## A table of maximum gap near the Fermi level, distance to the site's neighbours, change in volume per atom and substitution energy for arsenic-doped crystals

The table below lists the maximum gap near the Fermi level, distance to the site's neighbours, change in volume per atom and substitution energy of 8 arsenic-doped crystals, all calculated with PBEsol in GPAW.

```
crystal  crystal structure                                                                defect  max. gap near the Fermi level (eV)  mean distance to neighbours (Å)  change in volume (%)  substitution energy (eV)
Al4C3                 R-3m  As-doped, +1.5% biaxial strain in the (0001) plane, cell of 28 atoms                               0.719                           2.3262                  2.75                       2.6
CdS            zinc blende                                            As-doped, cell of 32 atoms                               0.723                           2.5585                  0.66                       2.4
SiC3                  P3m1                                            As-doped, cell of 36 atoms                               0.821                           1.8709                  0.51                       3.6
SiGe                   R3m                                            As-doped, cell of 30 atoms                               0.285                           2.4372                  0.00                       0.5
BeSe           zinc blende                                            As-doped, cell of 54 atoms                               2.182                           2.2123                 -0.03                       2.5
CdSe           zinc blende                                            As-doped, cell of 32 atoms                               0.365                           2.5631                 -0.22                       2.0
ZnTe              wurtzite                                            As-doped, cell of 36 atoms                               1.298                           2.3981                 -1.50                       1.1
GeTe                   R3m    As-doped, +1% biaxial strain in the (0001) plane, cell of 32 atoms                               0.294                           2.7975                 -1.73                       0.6
```

Of all entries, As-doped GeTe has the largest distance to the site's neighbours at 2.7975 Å, and As-doped SiC3 has the smallest distance to the site's neighbours at 1.8709 Å. On the whole, substitution energy and distance to the site's neighbours pull in opposite directions here: where the substitution energy is higher, the distance to the site's neighbours is usually smaller. Exceptions exist. Take As-doped CdS: its substitution energy, 2.4 eV, is higher than that of As-doped ZnTe, 1.1 eV. Yet its distance to the site's neighbours, 2.5585 Å, is larger than that of As-doped ZnTe, 2.3981 Å. Another pair that does not follow the trend is As-doped CdSe and As-doped SiGe. The higher substitution energy belongs to As-doped CdSe, 2.0 eV against 0.5 eV, but As-doped CdSe has the larger distance to the site's neighbours, 2.5631 Å against 2.4372 Å.

Every defect is neutral. The energies count atoms as exchanged with the pure elements.